## Table of formation energies for crystals that contain tellurium

For 19 crystals that contain tellurium I computed the formation energies with PBEsol. The calculations were carried out in VASP 6.6.1, and the table summarizes the results. The mean atomic mass is given for reference and comes from the chemical formula, not from any calculation.

| crystal | structure | formation energy (eV/atom) | mean atomic mass (u) |
|---|---|---|---|
| TeSe7 | Pm-3m | 0.096 | 85.0 |
| CsTe2S6 | R-3m | 0.006 | 64.5 |
| CsTe2Se6 | R-3m | -0.075 | 95.8 |
| SbAs3Te3Se3 | Cm | -0.080 | 96.6 |
| CdAg2GeTe4 | I-42m | -0.109 | 113.9 |
| TlHgTe | Pnma | -0.120 | 177.5 |
| Zn4Te3Se | Pm-3m | -0.195 | 90.4 |
| Zn2Hg4Te3S3 | Pm | -0.249 | 117.7 |
| ZnCdHg4Te3Se3 | Cm | -0.255 | 133.3 |
| GaIn2Te3 | C2/m | -0.256 | 113.7 |
| InTe | rock salt | -0.293 | 121.2 |
| Cd3HgTe3S | Cm | -0.333 | 119.1 |
| Al3CuP2Te2 | P-4m2 | -0.401 | 57.7 |
| SnPb2TeS2 | Immm | -0.422 | 120.8 |
| SnPb3Te2Se2 | R3m | -0.428 | 144.2 |
| ZrSiTe | P4/nmm | -0.882 | 82.3 |
| Mg3Te2Se | Imm2 | -0.943 | 67.8 |
| SrLaAgTeO6 | F-43m | -1.871 | 55.8 |
| Ca5TeSe4 | I4/m | -1.948 | 64.4 |

The calculated formation energy is lowest for Ca5TeSe4, with -1.948 eV/atom, and highest for TeSe7, with 0.096 eV/atom. Across this set, the formation energy does not follow the mean atomic mass in any clear way. A similar mean atomic mass does not imply a similar formation energy here. The mean atomic mass of CsTe2S6 is 64.5 u and that of Ca5TeSe4 is 64.4 u, but their formation energies are 0.006 eV/atom and -1.948 eV/atom.